# Crystals of two elements: calculated density, volume per atom and net spin moment per atom

For 7 crystals of two elements, the density, volume per atom and net spin moment per atom were calculated with HISS using the unnamed plane-wave code, and the results are collected in the table.

| crystal | density (g/cm³) | volume per atom (Å³) | net moment per atom (μB) |
|---|---|---|---|
| NiO (R-3m) | 6.9 | 9.022 | 0.000 |
| CoNi3 (Cu3Au type) | 8.8 | 11.082 | 1.032 |
| FeNi3 (Cu3Au type) | 8.6 | 11.224 | 1.522 |
| CoNi (CsCl type) | 8.5 | 11.446 | 1.349 |
| FeCo (CsCl type) | 8.1 | 11.810 | 2.500 |
| MnO (wurtzite) | 4.3 | 13.608 | 2.500 |
| Gd2O3 (P-3m1) | 8.5 | 14.136 | 2.800 |

Across the table, the volume per atom was generally larger for crystals whose net spin moment per atom was larger. The tendency did not hold for FeNi3 and CoNi. Although the net spin moment per atom of FeNi3 was larger (1.522 μB, compared with 1.349 μB), its volume per atom came out smaller (11.224 Å³, compared with 11.446 Å³). Averaged over the 4 crystals that contain nickel, the net spin moment per atom was 0.976 μB. For the other crystals, the mean was 2.600 μB.